Table of density and minimum optical phonon frequency for crystals of space group I4/mmm

The table below lists the density and minimum optical phonon frequency of 11 crystals of space group I4/mmm, all calculated with PBEsol in the unnamed plane-wave code.

\begin{tabular}{lrr}
\hline
crystal & density (g/cm³) & min. optical phonon at Γ (cm⁻¹) \\
\hline
PaNa3F8 & 4.6 & 49.5 \\
LaScSi & 4.8 & 77.4 \\
Ti8Cr & 5.0 & -86.7 \\
ZrH2 & 5.8 & 1069.0 \\
La2Ag2Si3O10 & 6.6 & 25.9 \\
Ga4Ni & 6.8 & 76.9 \\
AlNi7 & 8.6 & 156.4 \\
ThGeS & 8.6 & 72.7 \\
Cr2Tl & 11.7 & 125.5 \\
ThRu2Pb2 & 12.6 & -27.9 \\
AlIr7 & 20.3 & 101.5 \\
\hline
\end{tabular}

Among these crystals, AlIr7 has the highest density, 20.3 g/cm³, and PaNa3F8 the lowest density, 4.6 g/cm³. No clear relation between the minimum optical phonon frequency and the density is apparent in this table. Negative entries in the phonon table denote imaginary frequencies, which indicate that the structure is not stable in this form.